### Calculated values: net spin moment per atom and density of states near the Fermi level of films with (110) faces

The table lists the calculated net spin moment per atom and density of states near the Fermi level of 16 films with (110) faces, obtained with PBEsol in the unnamed code.

<table>
<tr><th>crystal</th><th>crystal structure</th><th>film</th><th>net moment per atom (μB)</th><th>DOS within 0.2 eV of the Fermi level (states/eV per atom)</th></tr>
<tr><td>In2CoNi(110)</td><td>P4/mmm</td><td>6.6 Å</td><td>0.14</td><td>0.78</td></tr>
<tr><td>NiCuPd2(110)</td><td>–</td><td>8 Å, Cu at the surface</td><td>0.32</td><td>1.45</td></tr>
<tr><td>VO2(110)</td><td>rutile</td><td>9.6 Å</td><td>0.33</td><td>0.38</td></tr>
<tr><td>AlCoCu(110)</td><td>I4mm</td><td>4.0 Å</td><td>0.36</td><td>0.93</td></tr>
<tr><td>NiPd(110)</td><td>P4/mmm</td><td>11.3 Å</td><td>0.57</td><td>1.59</td></tr>
<tr><td>CoCu2(110)</td><td>C2/m</td><td>4.7 Å</td><td>0.59</td><td>0.97</td></tr>
<tr><td>Al5Fe3(110)</td><td>P4/mmm</td><td>4.1 Å</td><td>0.69</td><td>0.69</td></tr>
<tr><td>FeRu2Pb(110)</td><td>Heusler</td><td>6.6 Å</td><td>0.86</td><td>1.20</td></tr>
<tr><td>MnAlCo2(110)</td><td>Heusler</td><td>9.9 Å</td><td>1.05</td><td>0.90</td></tr>
<tr><td>MnCo2Si(110)</td><td>Heusler</td><td>7.9 Å</td><td>1.09</td><td>0.70</td></tr>
<tr><td>MnGaCo2(110)</td><td>Heusler</td><td>6.0 Å</td><td>1.14</td><td>0.96</td></tr>
<tr><td>Cr3Te4(110)</td><td>C2/m</td><td>3.7 Å</td><td>1.43</td><td>0.46</td></tr>
<tr><td>FeCo2Ni3(110)</td><td>P4mm</td><td>3.5 Å</td><td>1.45</td><td>1.38</td></tr>
<tr><td>Fe4CoPt5(110)</td><td>P4/mmm</td><td>7.6 Å</td><td>1.58</td><td>1.08</td></tr>
<tr><td>MnCo3(110)</td><td>P4/mmm</td><td>7.9 Å</td><td>2.05</td><td>1.19</td></tr>
<tr><td>Fe5Co4Ni(110)</td><td>P4/mmm</td><td>7.9 Å</td><td>2.14</td><td>0.72</td></tr>
</table>

The density of states near the Fermi level is highest for NiPd(110) (1.59 states/eV per atom) and lowest for VO2(110) (0.38 states/eV per atom). In this set, the net spin moment per atom does not follow the density of states near the Fermi level in any clear way.